Below are density, c-axis phonon-limited resistivity at 300 K, electron mean free path at 300 K and volume per atom of 8 crystals of two elements, all computed with r2SCAN using the unnamed code.

```
crystal	density (g/cm³)	c-axis phonon-limited resistivity at 300 K (μΩ cm)	electron mean free path at 300 K (nm)	volume per atom (Å³)
ZrCu (P4/nmm)	7.423	24.47	6	17.3
HfSi2 (P6_422)	8.112	20.64	8	16.0
RhTe (NiAs type)	9.578	22.66	5	20.0
Ni3Sn (I4/mmm)	9.741	4.79	14	12.6
NiRu2 (P-62m)	11.458	21.17	3	12.6
WMo3 (P4/mmm)	12.476	6.70	13	15.7
TaMo2 (CdI2 type)	12.658	4.56	18	16.3
AgAu3 (I4/mmm)	16.616	3.23	29	17.5
```

The density spans from 7.423 g/cm³ for ZrCu to 16.616 g/cm³ for AgAu3. Broadly, a crystal with a higher density has a lower c-axis phonon-limited resistivity at 300 K. One case against the tendency is RhTe versus HfSi2: density 9.578 g/cm³ against 8.112 g/cm³, but c-axis phonon-limited resistivity at 300 K 22.66 μΩ cm against 20.64 μΩ cm, so the c-axis phonon-limited resistivity at 300 K of RhTe is higher.